Listed below are 13 crystals of two elements together with their elastic constant C44, transverse speed of sound and Poisson's ratio. These quantities were computed at the PET-OMat-S level, and UPET 0.3.1 was used for all calculations.

```json
[
  {"crystal": "Si3Ge5 (P-43m)", "C44 (GPa)": 62.14, "transverse speed of sound (km/s)": 3.496, "Poisson's ratio": 0.204},
  {"crystal": "PdP2 (Pa-3)", "C44 (GPa)": 61.91, "transverse speed of sound (km/s)": 3.671, "Poisson's ratio": 0.262},
  {"crystal": "ErZn (CsCl type)", "C44 (GPa)": 40.80, "transverse speed of sound (km/s)": 1.936, "Poisson's ratio": 0.268},
  {"crystal": "RuSi (CsCl type)", "C44 (GPa)": 86.75, "transverse speed of sound (km/s)": 3.728, "Poisson's ratio": 0.295},
  {"crystal": "InN (zinc blende)", "C44 (GPa)": 79.78, "transverse speed of sound (km/s)": 2.886, "Poisson's ratio": 0.300},
  {"crystal": "SnS (rock salt)", "C44 (GPa)": 12.49, "transverse speed of sound (km/s)": 2.202, "Poisson's ratio": 0.302},
  {"crystal": "MoN (NiAs type)", "C44 (GPa)": 133.39, "transverse speed of sound (km/s)": 3.841, "Poisson's ratio": 0.319},
  {"crystal": "Na2Pt (P6_3/mmc)", "C44 (GPa)": 8.08, "transverse speed of sound (km/s)": 1.315, "Poisson's ratio": 0.337},
  {"crystal": "Cu7Rh (Fm-3m)", "C44 (GPa)": 85.03, "transverse speed of sound (km/s)": 2.383, "Poisson's ratio": 0.347},
  {"crystal": "Hf2C (CdI2 type)", "C44 (GPa)": 14.59, "transverse speed of sound (km/s)": 1.994, "Poisson's ratio": 0.347},
  {"crystal": "PbBi (rock salt)", "C44 (GPa)": 5.50, "transverse speed of sound (km/s)": 1.179, "Poisson's ratio": 0.358},
  {"crystal": "Ge2Sn3 (P4/mbm)", "C44 (GPa)": 18.10, "transverse speed of sound (km/s)": 1.305, "Poisson's ratio": 0.391},
  {"crystal": "ZrCu (CsCl type)", "C44 (GPa)": 44.34, "transverse speed of sound (km/s)": 1.791, "Poisson's ratio": 0.401}
]
```

Of all entries, MoN shows the highest elastic constant C44 (133.39 GPa) and PbBi the lowest (5.50 GPa). A higher elastic constant C44 is generally accompanied by a higher transverse speed of sound, although the trend is not strict. A deviation is observed for Cu7Rh compared with PdP2. Its elastic constant C44 is higher (85.03 GPa against 61.91 GPa), but its transverse speed of sound (2.383 km/s) is lower than that of PdP2 (3.671 km/s).